Calculated distance to the site's neighbours and density of states near the Fermi level for carbon-doped crystals that contain nitrogen

We look at 7 carbon-doped crystals that contain nitrogen in this table. The distance to the site's neighbours and density of states near the Fermi level were calculated with PBEsol, using the unnamed code.

```
crystal   crystal structure                     defect  mean distance to neighbours (Å)  DOS within 0.4 eV of the Fermi level (states/eV per atom)
ZrHfN2                   Pm  C-doped, cell of 24 atoms                             2.26                                                       0.30
ZrHfTiN3               Imm2  C-doped, cell of 30 atoms                             2.20                                                       0.37
ZrNbN2                P-6m2  C-doped, cell of 36 atoms                             2.23                                                       0.38
Ti4MoN5                C2/m  C-doped, cell of 30 atoms                             2.09                                                       0.40
MoN                P6_3/mmc  C-doped, cell of 32 atoms                             2.15                                                       0.41
Ca4In2N            I4_1/amd  C-doped, cell of 28 atoms                             2.43                                                       0.41
Sc3InN                Pm-3m  C-doped, cell of 40 atoms                             2.22                                                       0.43
```

Of all crystals here, C-doped Ca4In2N has the largest distance to the site's neighbours: 2.43 Å. C-doped Ti4MoN5 has the smallest distance to the site's neighbours: 2.09 Å. The density of states near the Fermi level and the distance to the site's neighbours do not follow each other in any clear way in this set.